Calculated volume per atom and maximum atomic spin moment for crystals of space group P3m1

Below are the calculated volume per atom and maximum atomic spin moment of 13 crystals of space group P3m1. The calculations used PBEsol as implemented in VASP 6.6.1.

```
crystal     volume per atom (Å³)  max. spin moment of an atom (μB)
MnCoNi                      10.2                              0.76
CoNiMo                      12.1                              0.89
Mn5Co9                      10.1                              1.44
NbCrRu2N4                    9.7                              1.57
TaCrRu2N4                    9.8                              1.66
Co6Ag5Ru3                   13.3                              1.67
CoNiPd                      12.0                              1.82
Mn3Fe3GeSn                  12.3                              1.84
LiCrPBr                     17.4                              2.92
FePb2TeSe2                  25.4                              3.14
ZnCrSe2                     22.8                              3.56
Mn5PbS6                     22.1                              4.13
Mn2TeSe                     27.5                              4.34
```

Among these crystals, Mn2TeSe has the largest volume per atom, 27.5 Å³, and NbCrRu2N4 has the smallest, 9.7 Å³. As a rule, though not without exceptions, the maximum atomic spin moment is larger for crystals whose volume per atom is larger. A departure from this pattern is seen for MnCoNi and NbCrRu2N4. Their volumes per atom are 10.2 Å³ and 9.7 Å³, so MnCoNi has the larger volume per atom, but the maximum atomic spin moments are 0.76 μB and 1.57 μB, so the maximum atomic spin moment of MnCoNi is smaller. The comparison of CoNiMo with TaCrRu2N4 also runs against the tendency. The volume per atom of CoNiMo is larger (12.1 Å³ versus 9.8 Å³), but its maximum atomic spin moment is smaller (0.89 μB versus 1.66 μB).